Formation energy, mean nearest-neighbour distance and minimum direct gap of crystals of three elements

Below are 12 crystals of three elements. For each, formation energy, mean nearest-neighbour distance and minimum direct gap were calculated with r2SCAN, using the unnamed plane-wave code.

```json
[
  {"crystal": "Y3In2N5 (R-3m)", "formation energy (eV/atom)": -1.16, "mean nearest-neighbour distance (Å)": 2.3916, "minimum direct gap (eV)": 2.1},
  {"crystal": "SrSnS3 (P6_3mc)", "formation energy (eV/atom)": -1.12, "mean nearest-neighbour distance (Å)": 2.6334, "minimum direct gap (eV)": 0.6},
  {"crystal": "Pb4Se3S (Pmmm)", "formation energy (eV/atom)": -0.68, "mean nearest-neighbour distance (Å)": 3.0445, "minimum direct gap (eV)": 0.6},
  {"crystal": "ZrTi3O8 (Cmmm)", "formation energy (eV/atom)": -3.39, "mean nearest-neighbour distance (Å)": 1.9656, "minimum direct gap (eV)": 2.5},
  {"crystal": "MgZnO2 (P-3m1)", "formation energy (eV/atom)": -2.25, "mean nearest-neighbour distance (Å)": 2.1132, "minimum direct gap (eV)": 2.6},
  {"crystal": "HfTi3O8 (Pm)", "formation energy (eV/atom)": -3.34, "mean nearest-neighbour distance (Å)": 1.8557, "minimum direct gap (eV)": 3.6},
  {"crystal": "HgPb2Cl6 (I4/mmm)", "formation energy (eV/atom)": -1.01, "mean nearest-neighbour distance (Å)": 2.7404, "minimum direct gap (eV)": 2.2},
  {"crystal": "MgZrO3 (R3c)", "formation energy (eV/atom)": -3.39, "mean nearest-neighbour distance (Å)": 2.0401, "minimum direct gap (eV)": 5.3},
  {"crystal": "Al7Sb6As (R3m)", "formation energy (eV/atom)": -0.30, "mean nearest-neighbour distance (Å)": 2.6254, "minimum direct gap (eV)": 0.8},
  {"crystal": "LaTaO4 (P2/c)", "formation energy (eV/atom)": -3.52, "mean nearest-neighbour distance (Å)": 2.0026, "minimum direct gap (eV)": 4.7},
  {"crystal": "LiCuCl2 (R-3m)", "formation energy (eV/atom)": -1.23, "mean nearest-neighbour distance (Å)": 2.5479, "minimum direct gap (eV)": 2.7},
  {"crystal": "LiReO4 (Fd-3m)", "formation energy (eV/atom)": -1.95, "mean nearest-neighbour distance (Å)": 1.7780, "minimum direct gap (eV)": 4.6}
]
```

Sorted by minimum direct gap, the crystals show a mostly falling formation energy. A crystal with a larger minimum direct gap usually has a lower formation energy. LiReO4 and ZrTi3O8 break the trend. The minimum direct gap is larger for LiReO4 (4.6 eV) than for ZrTi3O8 (2.5 eV). The formation energy is higher for LiReO4 (−1.95 eV/atom) than for ZrTi3O8 (−3.39 eV/atom). The mean minimum direct gap is 3.9 eV for the 6 crystals that contain oxygen. It is 1.5 eV for the rest.